This table covers 14 crystals of four elements. Their effective electron mass, volume per atom and density were calculated with r2SCAN using the unnamed plane-wave code. The column of mean atomic masses is taken from the formulas and not from the calculations.

```
crystal             electron mass (mₑ)  volume per atom (Å³)  mean atomic mass (u)  density (g/cm³)
La2TaNbS8 (C2)                   0.570                  23.6                  67.3             4.74
SrHfAl2O6 (P4/mmm)               0.598                  10.0                  41.6             6.94
Ca2Mg4Te3S3 (C2/m)               0.458                  24.4                  54.7             3.72
KZr2BiO6 (I-42m)                 0.484                  13.7                  52.7             6.36
Sr2HfTiO6 (I4/m)                 0.818                  12.8                  49.8             6.46
Al4HgAs4Se (R3m)                 0.128                  23.9                  68.7             4.77
Zn2AlAgTe4 (I-42m)               0.127                  29.6                  97.0             5.44
Sc3Ga2InN6 (Cm)                  0.492                  10.9                  39.4             5.98
ScPb2BiO6 (Fm-3m)                0.433                  14.1                  76.4             8.97
CaGaAsO (P6_3mc)                 0.290                  18.9                  50.2             4.42
AlGa2In3N6 (Cm)                  0.126                  13.2                  49.6             6.23
Mg2ZnCd2S5 (Imm2)                0.221                  23.0                  49.9             3.60
SiGeSn2O8 (P2)                   0.262                  10.0                  38.8             6.44
YAlGa2O6 (Cm)                    0.347                  11.5                  35.1             5.06
```

- The 3 crystals that contain sulfur have a mean volume per atom of 23.7 Å³. The others average 15.3 Å³.
- A larger volume per atom goes, on the whole, with a higher mean atomic mass.
- Ca2Mg4Te3S3 runs against this tendency: its volume per atom of 24.4 Å³ is larger than that of ScPb2BiO6 (14.1 Å³), yet its mean atomic mass, 54.7 u, is lower than the 76.4 u of ScPb2BiO6.